## A computational survey of band gaps in crystals that contain fluorine

Using GPAW 26.7.0 at the PW91 level, I obtained the band gaps for 12 crystals that contain fluorine, as tabulated below. The geometries come from an earlier relaxation with PBE, not from the method used for the properties. I list the mean atomic mass for reference. It follows from the chemical formula rather than from the calculations.

```json
[
  {"crystal": "CsAsF6", "structure": "R-3", "mean atomic mass (u)": 40.2, "band gap (eV)": 4.836},
  {"crystal": "KCoF3", "structure": "cubic perovskite", "mean atomic mass (u)": 31.0, "band gap (eV)": 0.000},
  {"crystal": "CsSnF3", "structure": "cubic perovskite", "mean atomic mass (u)": 61.7, "band gap (eV)": 1.755},
  {"crystal": "CdF2", "structure": "fluorite", "mean atomic mass (u)": 50.1, "band gap (eV)": 2.861},
  {"crystal": "KAsF6", "structure": "R-3", "mean atomic mass (u)": 28.5, "band gap (eV)": 4.884},
  {"crystal": "KFeF3", "structure": "cubic perovskite", "mean atomic mass (u)": 30.4, "band gap (eV)": 0.000},
  {"crystal": "SrF2", "structure": "fluorite", "mean atomic mass (u)": 41.9, "band gap (eV)": 6.828},
  {"crystal": "PdPtF8", "structure": "C2", "mean atomic mass (u)": 45.3, "band gap (eV)": 0.667},
  {"crystal": "CsHgF3", "structure": "cubic perovskite", "mean atomic mass (u)": 78.1, "band gap (eV)": 0.821},
  {"crystal": "MgPdF4", "structure": "Cmmm", "mean atomic mass (u)": 34.5, "band gap (eV)": 0.000},
  {"crystal": "PIF4", "structure": "P4/nmm", "mean atomic mass (u)": 39.0, "band gap (eV)": 1.959},
  {"crystal": "TlAsF6", "structure": "R-3", "mean atomic mass (u)": 49.2, "band gap (eV)": 4.430}
]
```

The 3 crystals that contain arsenic have a mean band gap of 4.717 eV, against 1.655 eV for the rest. Within this table, the mean atomic mass and the band gap appear to be unrelated.

With PW91, calculated band gaps generally come out below the measured ones.